**Minimum direct gaps across crystals of space group Imm2 that contain sulfur**

Below are minimum direct gaps of 8 crystals of space group Imm2 that contain sulfur. None of the values is measured. They were computed in GPAW with HSE06@PBE. Before these calculations, each structure was relaxed with LDA. The formula determines the mean atomic mass. No calculation was involved.

```
crystal,mean atomic mass (u),minimum direct gap (eV)
MgZn2S3,42,3.84
Zn3SeS2,57,3.13
Ga2S3,47,2.82
In2S3,65,1.85
ZnCdHgS3,79,1.73
ZnCd2Te2S,96,1.51
Na2Bi2Se3S,92,0.99
Li2Bi2Se3S,88,0.92
```

Sorting by minimum direct gap roughly reverses the order by mean atomic mass. The crystals with a larger minimum direct gap mostly show a lower mean atomic mass. ZnCd2Te2S and Li2Bi2Se3S form an exception. ZnCd2Te2S has a larger minimum direct gap (1.51 eV against 0.92 eV). Its mean atomic mass is higher all the same (96 u against 88 u). The minimum direct gap spans from 0.92 eV for Li2Bi2Se3S to 3.84 eV for MgZn2S3. The 4 crystals that contain zinc have a mean minimum direct gap of 2.55 eV. The others average 1.65 eV.